The table that follows gathers 13 films that contain tungsten together with their density of states near the Fermi level and mean nearest-neighbour distance. The values are not measured but calculated, with PBE as implemented in the unnamed code.

\begin{tabular}{lrrrr}
\hline
crystal & crystal structure & film & DOS within 0.2 eV of the Fermi level (states/eV per atom) & mean nearest-neighbour distance (Å) \\
\hline
W3Mo(010) & Cmmm & 4.5 Å & 0.942 & 2.595 \\
Zr3RuW2Si3(010) & – & 12 Å, Si at the surface & 0.770 & 2.595 \\
TiW2(100) & C2/m & 11.8 Å & 1.103 & 2.668 \\
RuWO4(100) & – & 10 Å, O at the surface & 0.635 & 1.928 \\
VW2N3(010) & Amm2 & 4.3 Å & 0.679 & 2.057 \\
W5Mo(010) & Cmmm & 6.8 Å & 0.941 & 2.697 \\
WMoSi2Ge2(010) & Cm & 6.6 Å & 0.773 & 2.581 \\
TaWMo2(010) & Cmm2 & 9.1 Å & 0.805 & 2.717 \\
ZrHfW2Si4(010) & – & 10 Å, Hf at the surface & 0.683 & 2.519 \\
WSiGe(010) & Pmmn & 4.0 Å & 1.129 & 2.584 \\
Tl2WCl6(111) & Fm-3m & 17.4 Å & 1.250 & 2.600 \\
CuWSi(0001) & – & 9 Å, Cu at the surface & 0.711 & 2.520 \\
TaW2MoN4(11-20) & P3m1 & 7.2 Å & 0.600 & 2.108 \\
\hline
\end{tabular}

There is a tendency, though not a strict one, for the density of states near the Fermi level to increase with the mean nearest-neighbour distance. Consider TaWMo2(010) and WSiGe(010). The mean nearest-neighbour distance is 2.717 Å for TaWMo2(010) and 2.584 Å for WSiGe(010), so TaWMo2(010) has the larger mean nearest-neighbour distance. Its density of states near the Fermi level, however, is lower: 0.805 states/eV per atom, as against 1.129 states/eV per atom. Likewise, W5Mo(010) has a larger mean nearest-neighbour distance than Tl2WCl6(111), at 2.697 Å against 2.600 Å, while its density of states near the Fermi level of 0.941 states/eV per atom is nonetheless lower than the value of 1.250 states/eV per atom for Tl2WCl6(111).